Calculated elastic constant C12 and Debye temperature of crystals of space group P3m1

In this example we computed the elastic constant C12 and Debye temperature of 12 crystals of space group P3m1. Every calculation used PBEsol and was run in the unnamed code.

```json
[
  {"crystal": "GaBSb2", "C12 (GPa)": 47, "elastic Debye temperature (K)": 299.97},
  {"crystal": "Al5InP6", "C12 (GPa)": 59, "elastic Debye temperature (K)": 457.59},
  {"crystal": "NbAlPC", "C12 (GPa)": 165, "elastic Debye temperature (K)": 448.48},
  {"crystal": "Al6SbAs4P", "C12 (GPa)": 48, "elastic Debye temperature (K)": 368.29},
  {"crystal": "Y3Sc2InP6", "C12 (GPa)": 53, "elastic Debye temperature (K)": 407.77},
  {"crystal": "Si11Pb", "C12 (GPa)": 54, "elastic Debye temperature (K)": 421.88},
  {"crystal": "WMoN2", "C12 (GPa)": 207, "elastic Debye temperature (K)": 393.79},
  {"crystal": "Ti2MoCN2", "C12 (GPa)": 158, "elastic Debye temperature (K)": 819.32},
  {"crystal": "Si2Ge3Sn", "C12 (GPa)": 40, "elastic Debye temperature (K)": 352.11},
  {"crystal": "Al2InAs2P", "C12 (GPa)": 46, "elastic Debye temperature (K)": 345.24},
  {"crystal": "Ta3MoN2", "C12 (GPa)": 145, "elastic Debye temperature (K)": 405.84},
  {"crystal": "Y3ScGa4In4N12", "C12 (GPa)": 157, "elastic Debye temperature (K)": 441.61}
]
```

As a rule, a higher Debye temperature went along with a higher elastic constant C12 in this table. The rule was a tendency, and it had exceptions. The trend did not hold for every pair. Al5InP6 had the higher Debye temperature (457.59 K against 393.79 K), yet its elastic constant C12 (59 GPa) was lower than that of WMoN2 (207 GPa). Averaged over the 3 crystals that contain molybdenum, the Debye temperature was 539.65 K. Averaged over the others, it was 393.66 K. Looking down the Debye temperature column, we found the largest value for Ti2MoCN2 (819.32 K) and the smallest for GaBSb2 (299.97 K).